Density of states near the Fermi level and work function of films that contain copper

For 9 films that contain copper, the density of states near the Fermi level and work function were calculated with PBEsol. The program used was CP2K. The table below shows the results. The structures used here are not relaxed with the same method. They were relaxed earlier with r2SCAN.

| crystal | crystal structure | film | DOS within 0.2 eV of the Fermi level (states/eV per atom) | work function (eV) |
|---|---|---|---|---|
| TiAlCoCu(110) | Pmm2 | 6.5 Å | 0.94 | 4.489 |
| TiAlCu2(110) | Heusler | 8.4 Å | 0.63 | 4.612 |
| Al2Cu(101) | I4/mcm | 3.8 Å | 0.52 | 4.570 |
| LuCoCuP2(100) | I-4m2 | 7.5 Å | 0.52 | 4.002 |
| Nb2Al3Cu(10-10) | P6_3/mmc | 13.3 Å | 0.52 | 4.346 |
| SrCu2As2(100) | I4/mmm | 4.1 Å | 0.45 | 3.481 |
| SrCu2Sb2(100) | P4/nmm | 9.1 Å | 0.43 | 4.027 |
| Al3NiCuPt(110) | P4mm | 6.3 Å | 0.38 | 4.746 |
| Cu2Ag(11-20) | P-3m1 | 6.7 Å | 0.31 | 4.433 |

For these crystals, the density of states near the Fermi level and the work function are not related in any obvious way. Among these crystals, the work function ranges from 3.481 eV for SrCu2As2(100) to 4.746 eV for Al3NiCuPt(110). Split the table in two groups. The 5 crystals that contain aluminium have a mean work function of 4.553 eV, and all others have a mean of 3.986 eV.